We worked through 9 crystals that contain oxygen in FLEUR, computing the minimum direct gap and effective hole mass of each with WC, and the results went into the table below. The geometries came from an earlier relaxation with LDA.

| crystal | minimum direct gap (eV) | hole mass (mₑ) |
|---|---|---|
| ZrTiO4 (I-4m2) | 2.585 | 2.7 |
| CsKO (half-Heusler) | 2.588 | 2.1 |
| ScGaIn2O6 (R3) | 2.722 | 2.0 |
| MgSnO3 (R-3) | 3.102 | 1.8 |
| AlGaIn2O6 (P-6m2) | 2.355 | 1.8 |
| SiCO4 (Cmmm) | 2.246 | 1.5 |
| ZrGeO4 (Pmmn) | 1.337 | 1.5 |
| LuNbO4 (P-4m2) | 1.923 | 1.4 |
| Zn6SnO8 (Fm-3m) | 1.207 | 0.8 |

For effective hole mass, the range ran from 0.8 mₑ for Zn6SnO8 up to 2.7 mₑ for ZrTiO4. As a tendency rather than a strict rule, the crystals with the larger effective hole masses also had the larger minimum direct gaps. Take ZrTiO4 and MgSnO3. ZrTiO4 had a larger effective hole mass (2.7 mₑ vs. 1.8 mₑ) but a smaller minimum direct gap (2.585 eV vs. 3.102 eV), which went against the trend.